For 13 point defects in crystals that contain tellurium I have put together the change in volume per atom and density of states near the Fermi level below. None of these numbers are measured. They come from PBE+D3(BJ) calculations run in VASP.

\begin{tabular}{lrrrr}
\hline
crystal & crystal structure & defect & change in volume (\%) & DOS within 0.4 eV of the Fermi level (states/eV per atom) \\
\hline
CuTe & Pmmn & 6.25\% Bi & 0.225 & 0.36 \\
Hf2SnTe6 & P-3m1 & In-doped, cell of 36 atoms & -0.346 & 0.36 \\
HfTeSe & P3m1 & 16.7\% Bi & -0.482 & 0.28 \\
Ta2TeSe3 & P3m1 & As-doped, cell of 36 atoms & -0.270 & 0.57 \\
Pt3Te2Se4 & P3m1 & Cl-doped, cell of 36 atoms & 0.473 & 0.33 \\
PtTe2 & CdI2 type & 8.33\% Sb & -0.499 & 0.34 \\
Ti2Sn2Te3S5 & Pm & 10\% Cl & 2.081 & 0.37 \\
ZrHf2Te2Se4 & C2/m & 25\% Sb & -0.883 & 0.37 \\
ZrHfTeS3 & P3m1 & 8.33\% As & -1.170 & 0.24 \\
IrTe2 & CdI2 type & 16.7\% Nb & 1.888 & 0.46 \\
Hf4Te3Se5 & Cm & 20\% P & -3.830 & 0.30 \\
Pt5Te2Se3S5 & Cm & 10\% Bi & 5.398 & 0.27 \\
TiPtTe2Se2 & Pm & Br-doped, cell of 24 atoms & 0.412 & 0.28 \\
\hline
\end{tabular}

Knowing the density of states near the Fermi level of a crystal here tells you little about its change in volume per atom. The density of states near the Fermi level is highest for As-doped Ta2TeSe3 (0.57 states/eV per atom) and lowest for ZrHfTeS3 with 8.33% As (0.24 states/eV per atom).